Crystals that contain oxygen: calculated minimum direct gaps

Listed are 10 crystals that contain oxygen with their minimum direct gaps, as calculated by PBEsol+U in SIESTA 5.4.2. Prior to these calculations, the structures had been relaxed with PBEsol. Unlike the other values, the mean atomic mass was not calculated but taken from the formula.

| crystal | structure | mean atomic mass (u) | minimum direct gap (eV) |
|---|---|---|---|
| Cr2O3 | R-3c | 30.40 | 2.6 |
| Ta2O5 | Pbam | 63.13 | 2.8 |
| Sr3Sn2O7 | I4/mmm | 51.02 | 2.4 |
| TaTlO3 | Pbcm | 86.67 | 3.1 |
| VAlO4 | I4_1/a | 23.65 | 2.2 |
| Na2VNO6 | R32 | 20.69 | 2.2 |
| TiO2 | I4_1/amd | 26.62 | 2.8 |
| ZrHf3O8 | Amm2 | 62.89 | 4.4 |
| LuV4AgO12 | P-1 | 37.70 | 1.7 |
| Sr3Hf2O7 | I4/mmm | 60.99 | 3.8 |

On the whole, the minimum direct gap is larger where the mean atomic mass is higher, although the tendency is not strict. The tendency does not hold for Sr3Sn2O7 compared with TiO2. With mean atomic mass values of 51.02 u and 26.62 u, their minimum direct gaps are 2.4 eV and 2.8 eV, so the minimum direct gap of Sr3Sn2O7 is smaller. Another exception is given by Ta2O5 and Sr3Hf2O7. Although Ta2O5 has a higher mean atomic mass than Sr3Hf2O7, 63.13 u versus 60.99 u, a minimum direct gap of 2.8 eV is computed for it, which is smaller than the 3.8 eV of Sr3Hf2O7. Of the crystals listed, ZrHf3O8 has the largest minimum direct gap, at 4.4 eV, and LuV4AgO12 the smallest, at 1.7 eV. Although the mean atomic mass is almost equal for Ta2O5 and ZrHf3O8 (63.13 u against 62.89 u), the minimum direct gap differs clearly, at 2.8 eV and 4.4 eV. Averaged over the 3 crystals that contain vanadium, the minimum direct gap is 2.0 eV. For the remaining crystals the average is 3.1 eV.